# Films that contain tantalum compared by work function and density of states near the Fermi level

For 8 films that contain tantalum, the work function and density of states near the Fermi level were computed at the vdW-DF-cx level with VASP. The table gives the results. Structures used here come from earlier relaxations with PBE.

```
crystal         crystal structure                     film  work function (eV)  DOS within 0.2 eV of the Fermi level (states/eV per atom)
TiTa(010)                    Cmmm                   13.9 Å               4.680                                                        1.8
TaNbAsP(010)                 Imm2                    5.1 Å               4.576                                                        1.0
TaGe2(0001)                P6_222                   13.6 Å               4.539                                                        0.6
TaW2MoSi8(100)                  –   9 Å, Ta at the surface               4.282                                                        0.5
TaMo(100)                       –  10 Å, Ta at the surface               4.060                                                        1.3
TaNb2C3(001)                 Immm                   14.3 Å               4.032                                                        0.4
Ta2NbMo3(100)                   –  10 Å, Nb at the surface               3.937                                                        1.3
TiTa2Mo3(100)                   –  10 Å, Ti at the surface               3.785                                                        1.2
```

Of all entries, TiTa(010) has the highest density of states near the Fermi level, 1.8 states/eV per atom, and TaNb2C3(001) the lowest, 0.4 states/eV per atom. Across the table, the work function and the density of states near the Fermi level vary without a clear connection.